Listed are 15 crystals of two elements with their mean nearest-neighbour distance and bulk modulus, as calculated with EAM in LAMMPS.

```
crystal	mean nearest-neighbour distance (Å)	bulk modulus (GPa)
Co9Cu (Amm2)	2.498	182
TaW6 (I4/mmm)	2.750	289
Co3Cu5 (P-6m2)	2.357	132
Fe2Ni5 (R-3m)	2.454	186
Ta8Pd (I4/mmm)	2.839	183
Al3Ag (I4/mmm)	2.868	96
PdPt4 (R-3m)	2.756	275
Al5Ni (R-3c)	2.721	103
ZrAg5 (F-43m)	2.839	107
CoAg (NiAs type)	2.720	149
Ta3W4 (C2/m)	2.751	256
Ni5Au2 (C2/m)	2.586	135
TiTa (Cmmm)	2.837	138
CoPt (Imm2)	2.582	233
FeNi6 (C2/m)	2.490	169
```

There is no evident relation between the mean nearest-neighbour distance and the bulk modulus among the crystals listed. Al3Ag has the largest mean nearest-neighbour distance in the table, 2.868 Å. The smallest mean nearest-neighbour distance, 2.357 Å, belongs to Co3Cu5. Ni5Au2 and CoPt have nearly the same mean nearest-neighbour distance (2.586 Å and 2.582 Å) but clearly different bulk modulus (135 GPa and 233 GPa).